The table below lists the mean nearest-neighbour distance, maximum zone-centre phonon frequency without LO shift and density of states near the Fermi level of 10 crystals of four elements, all calculated with PBE+D3(BJ) in the unnamed code.

```
crystal	structure	mean nearest-neighbour distance (Å)	max. phonon at Γ, no LO shift (cm⁻¹)	DOS within 0.2 eV of the Fermi level (states/eV per atom)
ZnSiCS	R3m	1.9532	877.1	0.22
ReWTeS3	P3m1	2.4569	425.5	0.35
ZrHfTe2Se2	P2/m	2.7410	229.7	0.21
NaGaSeS	P-6m2	2.5669	362.9	0.47
NaGaTeSe	P-6m2	2.6478	242.8	0.99
In3SbTe3Se3	Pm	2.8007	187.7	0.18
NbWTe2S2	P3m1	2.5479	376.4	0.64
TiSnSe3S	Pm	2.5426	326.8	0.27
NbMoTe2Se2	P-6m2	2.6666	330.6	0.81
TaWAs2Cl2	P-6m2	2.6242	299.7	0.54
```

A tendency can be seen for the maximum zone-centre phonon frequency without LO shift to be lower in crystals whose mean nearest-neighbour distance is larger. For NaGaSeS and TiSnSe3S the tendency does not hold. With 2.5669 Å, the mean nearest-neighbour distance of NaGaSeS is larger than the 2.5426 Å of TiSnSe3S, yet its maximum zone-centre phonon frequency without LO shift, 362.9 cm⁻¹, is higher than 326.8 cm⁻¹.